Calculations with PET-MAD-S 1.6+D3(BJ) in UPET 0.3.1 supplied the surface energy and mean nearest-neighbour distance for the 10 films that contain zirconium listed here.

| crystal | crystal structure | film | surface energy (J/m²) | mean nearest-neighbour distance (Å) |
|---|---|---|---|---|
| ZrGeTe4(110) | Cmc2_1 | 3.9 Å | 0.5 | 2.694 |
| Li2ZrF6(10-10) | P-31m | 4.3 Å | 0.5 | 1.926 |
| ZrS2(001) | P2_1/c | 6.2 Å | 0.8 | 2.426 |
| ZrTiO4(100) | I-4m2 | 7.8 Å | 1.0 | 1.905 |
| ZrHfSe4(010) | P2_1/m | 5.9 Å | 1.2 | 2.622 |
| Sr2ZrTiO6(100) | I4/m | 5.6 Å | 1.3 | 2.014 |
| ZrO2(100) | Pca2_1 | 8.0 Å | 1.7 | 2.022 |
| Zr2AuIrSn2(11-20) | R3m | 6.8 Å | 2.0 | 2.690 |
| ZrTiPt2Si2(100) | Pmn2_1 | 3.8 Å | 2.6 | 2.543 |
| ZrHfO4(001) | P2_1 | 5.2 Å | 3.0 | 1.984 |

In this table, the mean nearest-neighbour distance and the surface energy show no clear relation to each other. Similar mean nearest-neighbour distances of 2.014 Å and 1.984 Å conceal a clear difference in surface energy between Sr2ZrTiO6(100) and ZrHfO4(001): 1.3 J/m² compared with 3.0 J/m².